Formation energy, density and volume per atom calculated for crystals that contain tellurium

This memo collects calculated formation energy, density and volume per atom for 9 crystals that contain tellurium. The calculations were run with PET-OMAD-S in UPET 0.3.1. Unlike the other columns, the mean atomic mass comes from the formula alone, not from the calculations.

```
crystal        structure  formation energy (eV/atom)  mean atomic mass (u)  density (g/cm³)  volume per atom (Å³)
Cs4SnTe2S2          Cmm2                     −0.9048                 107.7              4.2                42.819
NaLiTe2             P3m1                     −0.6593                  71.3              4.3                27.762
Zn3Cd2Te3Se2         R3m                     −0.4473                  96.2              5.7                28.098
CdPb3Te2SeS           P1                     −0.4229                 137.5              8.0                28.513
Tl2Bi2Te3Se           Cm                     −0.3084                 161.1              8.3                32.295
Ge3Sn3TeSe3S2       Amm2                     −0.2847                  83.6              5.8                24.071
Ge4SnTe4Se            Cm                     −0.1576                  99.9              6.3                26.237
BiSbTe3             C2/m                     −0.0180                 142.7              7.4                32.115
In2TeC              R-3m                      0.6125                  92.3              7.7                19.902
```

At the upper end of the volume per atom values is Cs4SnTe2S2, with 42.819 Å³. At the lower end is In2TeC, with 19.902 Å³. In most cases, a larger volume per atom goes together with a higher mean atomic mass. Comparing Cs4SnTe2S2 with BiSbTe3 shows an exception. The volume per atom of Cs4SnTe2S2 is larger (42.819 Å³ against 32.115 Å³), while its mean atomic mass is lower (107.7 u against 142.7 u). Although Zn3Cd2Te3Se2 and CdPb3Te2SeS share almost the same volume per atom (28.098 Å³ against 28.513 Å³), the mean atomic mass of Zn3Cd2Te3Se2 is 96.2 u and that of CdPb3Te2SeS is 137.5 u.

It should be kept in mind that some of these crystals exist only on paper. Calculations like these cannot show whether they can be made.